# Mean nearest-neighbour distance, surface energy and work function computed for films with (110) faces

Listed below are 9 films with (110) faces with their mean nearest-neighbour distance, surface energy and work function, as calculated with LDA in SIESTA.

```
crystal        crystal structure    film  mean nearest-neighbour distance (Å)  surface energy (J/m²)  work function (eV)
HfTaC2(110)               P4/mmm   6.8 Å                               2.1899                   2.03               3.480
Sn(110)                      fcc   5.1 Å                               3.1293                   0.52               4.293
MnNiSb(110)         half-Heusler  10.3 Å                               2.4429                   1.72               4.461
FeNi(110)                 P4/mmm   8.7 Å                               2.3986                   3.35               4.588
MnPtSb(110)         half-Heusler  11.0 Å                               2.5888                   1.44               4.684
AlCo(110)              CsCl type   3.9 Å                               2.4464                   2.83               4.707
CdCoIrSi(110)               P4mm   4.0 Å                               2.3714                   2.24               4.819
NiAs2(110)              fluorite   8.3 Å                               2.3919                   0.90               4.913
AuPd(110)                 P4/mmm  10.0 Å                               2.7555                   1.99               5.721
```

Of the crystals listed, AuPd(110) had the largest work function, 5.721 eV, and HfTaC2(110) had the smallest work function, 3.480 eV. In these data, the mean nearest-neighbour distance did not follow the work function in any recognisable way.